The density, formation energy and volume per atom of crystals that contain niobium from calculation

The table lists the density, formation energy and volume per atom of 10 crystals that contain niobium, calculated with r2SCAN in the unnamed code. Unlike the other columns, the mean atomic mass comes from the formula, not from the calculations. Some of the crystals considered exist only on paper, and calculations of this kind cannot show whether all of them can be made.

```
crystal                density (g/cm³)  formation energy (eV/atom)  mean atomic mass (u)  volume per atom (Å³)
Ta3Nb3Co4Cu2 (I4/mmm)            11.56                        0.06                 98.70                14.174
ZrTaNb2N4 (P4mm)                  9.68                       -1.30                 64.25                11.024
NbMo2 (cubic Laves)               9.22                        0.09                 94.94                17.098
NbPb2BiO6 (P4/mmm)                8.88                       -1.57                 81.23                15.192
TaNbP2 (P4/mmm)                   8.64                       -0.60                 83.95                16.140
Nb4CN (P2_1/m)                    7.92                       -0.78                 66.27                13.901
HfNb3O8 (P-42m)                   7.48                       -2.87                 48.77                10.833
Ta2NbSbO10 (Pmm2)                 7.03                       -2.55                 52.61                12.419
TiTa2NbSi8 (C222)                 7.00                       -0.48                 60.61                14.376
BaSrNb2O6 (Fm-3m)                 6.24                       -3.10                 50.68                13.481
```

Among these crystals, the volume per atom is largest for NbMo2 (17.098 Å³) and smallest for HfNb3O8 (10.833 Å³). Crystals with a higher mean atomic mass tend to have a larger volume per atom as well. One departure from this trend concerns Ta3Nb3Co4Cu2 and NbPb2BiO6. Although the mean atomic mass of Ta3Nb3Co4Cu2 is higher (98.70 u versus 81.23 u), its volume per atom is smaller (14.174 Å³ versus 15.192 Å³). The same irregularity appears for ZrTaNb2N4 relative to BaSrNb2O6: a higher mean atomic mass of 64.25 u, compared with 50.68 u, goes with a smaller volume per atom of 11.024 Å³, compared with 13.481 Å³.